## Crystals that contain oxygen, calculated minimum direct gaps

This table holds calculated minimum direct gaps for 10 crystals that contain oxygen. The method is G0W0@PBE, and the program is VASP 6.6.1. Structural relaxation used a different method, PBE. Unlike the other columns, mean atomic mass is taken from the formula rather than calculated.

| crystal | structure | minimum direct gap (eV) | mean atomic mass (u) |
|---|---|---|---|
| In2O3 | R3m | 1.4 | 55.53 |
| Sr2TiPbO6 | I4/m | 2.6 | 52.63 |
| HfTiO4 | P-42_1m | 4.0 | 48.39 |
| ScAlIn2O6 | P-6m2 | 3.7 | 39.76 |
| Li2TaNbO6 | Fm-3m | 2.9 | 38.37 |
| AlInO3 | P6_3/mmc | 4.1 | 37.96 |
| GeO2 | P3_221 | 5.8 | 34.88 |
| Zn2SiO4 | I4/mmm | 3.5 | 31.83 |
| ZnCO3 | R-3c | 6.9 | 25.08 |
| RbBe2BO3F2 | R32 | 8.8 | 22.26 |

By and large, the crystals with the higher mean atomic mass are those with the smaller minimum direct gap. Against this tendency, the mean atomic mass of HfTiO4 exceeds that of Li2TaNbO6 (48.39 u against 38.37 u), while its minimum direct gap is larger: 4.0 eV against 2.9 eV. The minimum direct gap is largest for RbBe2BO3F2, at 8.8 eV, and smallest for In2O3, at 1.4 eV. Not all of these crystals are necessarily makeable, which these calculations cannot show. Some exist only on paper.